Here we compare median optical transition energy, reflectance at 589 nm and extinction coefficient at 193 nm for 6 crystals that contain silicon. The values come from calculations with r2SCAN (shifted to the r2SCAN0 gap), run in VASP. One column is different. The mean atomic mass comes from the formula, not from the calculations.

\begin{tabular}{lrrrr}
\hline
crystal & median optical transition energy (eV) & reflectance at 589 nm (\%) & mean atomic mass (u) & extinction coefficient at 193 nm \\
\hline
CaAg2SiS4 (I222) & 7.9 & 16.25 & 51.5 & 1.32 \\
CaAgAuSiS4 (C2) & 7.7 & 16.45 & 62.7 & 1.59 \\
CaAu2SiS4 (I222) & 7.7 & 16.38 & 73.8 & 1.63 \\
Ca2AgAu3Si2S8 (P2) & 7.7 & 16.35 & 68.2 & 1.65 \\
Ca2Ag3AuSi2S8 (P2) & 7.7 & 16.85 & 57.1 & 1.32 \\
MgSiAs2 (I-42d) & 5.8 & 24.12 & 50.6 & 2.60 \\
\hline
\end{tabular}

There is a tendency here. Crystals with a higher reflectance at 589 nm mostly show a lower median optical transition energy. Of all the crystals here, MgSiAs2 has the highest reflectance at 589 nm. Its value is 24.12 %. The lowest reflectance at 589 nm is that of CaAg2SiS4, 16.25 %.